This table contains 7 crystals of space group I-4m2. Their shear modulus and elastic constant C13 were computed with MACE-MPA-0 in MACE.

```json
[
  {"crystal": "LaTi2TaO8", "shear modulus (GPa)": 25.2, "C13 (GPa)": 124.10},
  {"crystal": "Ga3Sb2As", "shear modulus (GPa)": 26.9, "C13 (GPa)": 40.04},
  {"crystal": "CaCoNiAs2", "shear modulus (GPa)": 32.5, "C13 (GPa)": 49.14},
  {"crystal": "NbAl2Ni", "shear modulus (GPa)": 34.7, "C13 (GPa)": 104.72},
  {"crystal": "AlCu2Pt", "shear modulus (GPa)": 52.0, "C13 (GPa)": 144.99},
  {"crystal": "NbAl2Pt", "shear modulus (GPa)": 57.7, "C13 (GPa)": 151.38},
  {"crystal": "HfTiSi2O8", "shear modulus (GPa)": 98.3, "C13 (GPa)": 143.31}
]
```

With 151.38 GPa, the elastic constant C13 of NbAl2Pt is the highest in the table. That of Ga3Sb2As, 40.04 GPa, is the lowest. In most cases, the elastic constant C13 is higher where the shear modulus is higher. An exception is formed by CaCoNiAs2 and LaTi2TaO8: CaCoNiAs2 has the higher shear modulus (32.5 GPa against 25.2 GPa), yet its elastic constant C13 is lower (49.14 GPa against 124.10 GPa). A mean elastic constant C13 of 133.70 GPa is found for the 3 crystals that contain aluminium. The others average 89.15 GPa.